**Lattice parameter b, density and volume per atom of crystals of space group Pm**

Here we look at 15 crystals of space group Pm. Their lattice parameter b, density and volume per atom, given in the table, come from calculations with r2SCAN+SOC carried out in the unnamed plane-wave code.

```
crystal	b (Å)	density (g/cm³)	volume per atom (Å³)
HfTi2NiSi4	3.69	6.088	15.182
AlIn3N4	3.42	6.271	14.148
HfTi2WSi4	3.70	7.904	14.980
Ta2WCN2	2.89	14.361	11.289
SiGeSnN4	3.12	5.067	12.895
Si5SnN8	2.99	3.896	11.300
WMoSn2O10	3.42	5.066	15.857
HfTi2MoSi4	3.68	6.656	15.047
Ta2VCN2	2.84	11.540	10.861
ZrHfTi2Si4	3.71	6.190	16.021
GaIn3N4	3.45	6.753	14.453
Ta2RuCN2	2.92	12.150	11.458
Ge2SnN4	3.19	5.581	13.602
Si5SnAs8	3.76	4.237	24.030
Ta2NbCN2	2.93	11.743	11.662
```

The lattice parameter b is largest for Si5SnAs8, at 3.76 Å, and smallest for Ta2VCN2, at 2.84 Å. There is a general tendency for the volume per atom to be larger in crystals whose lattice parameter b is larger, even if not every pair follows it. One exception is HfTi2WSi4 compared with WMoSn2O10. Its lattice parameter b of 3.70 Å exceeds the 3.42 Å of WMoSn2O10, while its volume per atom of 14.980 Å³ is smaller than the 15.857 Å³ of WMoSn2O10. The 9 crystals that contain nitrogen have a mean lattice parameter b of 3.08 Å, while the others average 3.66 Å.